# Heat capacity at 300 K and mean nearest-neighbour distance across crystals of space group Pm-3m

The numbers below are calculated, not measured: heat capacity at 300 K and mean nearest-neighbour distance for 10 crystals of space group Pm-3m, obtained with PBEsol in VASP 6.6.1.

| crystal | isobaric heat capacity at 300 K (J/(K·mol of atoms)) | mean nearest-neighbour distance (Å) |
|---|---|---|
| YSc3S4 | 23.4 | 2.6228 |
| Sr3CaSe4 | 24.7 | 3.0660 |
| Mg8Si3Sn | 23.2 | 2.7709 |
| Hf3TiN4 | 19.9 | 2.2177 |
| Hf4C3N | 19.2 | 2.2886 |
| Sr3CaO4 | 23.0 | 2.5290 |
| La4Sb3As | 24.7 | 3.1860 |
| Mg8SiSn3 | 23.8 | 2.8288 |
| Sr3CaS4 | 24.0 | 2.9513 |
| LaSc3As4 | 24.0 | 2.8163 |

A clean example is Sr3CaO4 23.0 J/(K·mol of atoms), Sr3CaS4 24.0 J/(K·mol of atoms), Sr3CaSe4 24.7 J/(K·mol of atoms): one element runs down its group and the heat capacity at 300 K increases steadily. As a rough rule, crystals with a higher heat capacity at 300 K here also tend to have a larger mean nearest-neighbour distance, though not in every case. For YSc3S4 and Mg8Si3Sn, the heat capacity at 300 K is 23.4 J/(K·mol of atoms) and 23.2 J/(K·mol of atoms), and the mean nearest-neighbour distance is 2.6228 Å and 2.7709 Å. Here the crystal with the higher heat capacity at 300 K has the smaller mean nearest-neighbour distance, against the tendency.